The band gaps of crystals that contain phosphorus

Here the calculated band gaps are shown for 9 crystals that contain phosphorus. The values come from PBE calculations carried out in GPAW. The calculations start from structures that were relaxed earlier with PBEsol. No calculation is involved in the mean atomic mass, which is obtained from the formula.

| crystal | structure | mean atomic mass (u) | band gap (eV) |
|---|---|---|---|
| Al2BP3 | I-4m2 | 26 | 0.9 |
| MgSiP2 | I-42d | 29 | 1.3 |
| Al8Sb3AsP4 | R3m | 49 | 0.6 |
| ScInPN | R3m | 51 | 0.3 |
| Al2SbP | R3m | 52 | 0.4 |
| MnCrAsP | P3m1 | 53 | 0.0 |
| Ga2SbP | R3m | 73 | 0.0 |
| In2SbP | R3m | 96 | 0.0 |
| Tl2PBr | P4/mmm | 130 | 0.0 |

Across most of the table, the crystals with a larger band gap are the ones with a lower mean atomic mass. This does not hold for MgSiP2 and Al2BP3. Although MgSiP2 has the larger band gap of the two (1.3 eV against 0.9 eV), its mean atomic mass is higher, at 29 u against 26 u.